### Calculated outward shift of the neighbours and maximum shift of a host atom of point defects in crystals that contain nitrogen

The table collects PBE results from VASP 6.6.1 for the outward shift of the neighbours and maximum shift of a host atom of 17 point defects in crystals that contain nitrogen.

| crystal | crystal structure | defect | mean outward shift of neighbours (Å) | max. shift of a host atom (Å) |
|---|---|---|---|---|
| Ga2AsN | P3m1 | As vacancy, cell of 35 atoms | -0.389 | 0.44 |
| AlGaInN3 | P3m1 | Al vacancy (site 1 of 2), cell of 35 atoms | 0.386 | 0.43 |
| Si4GeSnN8 | Pm | Si vacancy (site 4 of 4), cell of 27 atoms | 0.014 | 0.30 |
| AlWCN | P3m1 | C vacancy, cell of 35 atoms | -0.160 | 0.21 |
| YSc3AlN5 | R3m | Sc vacancy (site 2 of 3), cell of 29 atoms | 0.158 | 0.18 |
| Y2ScInN4 | R3m | Y vacancy (site 1 of 2), cell of 31 atoms | 0.149 | 0.17 |
| Ga3InN4 | P3m1 | N vacancy (site 1 of 4), cell of 31 atoms | -0.066 | 0.16 |
| NiN2O6 | Pa-3 | O vacancy, cell of 35 atoms | -0.056 | 0.15 |
| Sn3N4 | Fd-3m | Sn vacancy (4-fold site), cell of 27 atoms | 0.148 | 0.15 |
| HfTiN2 | P4/mmm | Hf vacancy, cell of 31 atoms | 0.024 | 0.11 |
| Hf3TiC3N | R3m | C vacancy (site 2 of 3), cell of 31 atoms | 0.084 | 0.11 |
| Ti3NbCN3 | R3m | Ti vacancy (site 1 of 3), cell of 31 atoms | 0.077 | 0.09 |
| Zr3AlN | Cmcm | Al-on-Zr antisite (15-fold site), cell of 30 atoms | 0.059 | 0.08 |
| CrWMo2N4 | P-3m1 | Mo-on-Cr antisite, cell of 32 atoms | 0.050 | 0.05 |
| ZnGeN2 | R-3m | Ge-on-Zn antisite, cell of 28 atoms | 0.014 | 0.03 |
| Zr3Hf3CN5 | Cm | C-on-N antisite (site 5 of 5), cell of 36 atoms | -0.006 | 0.02 |
| Ta6CN2 | P-31m | C-on-N antisite, cell of 27 atoms | 0.001 | 0.02 |

- The largest outward shift of the neighbours belongs to the Al vacancy in AlGaInN3, with 0.386 Å. At the other end, the outward shift of the neighbours of the As vacancy in Ga2AsN is smallest, with -0.389 Å.
- We find no clear connection between the outward shift of the neighbours and the maximum shift of a host atom of these crystals.
- Separating the 3 crystals that contain indium from the rest gives mean values of outward shift of the neighbours of 0.156 Å and 0.001 Å, respectively.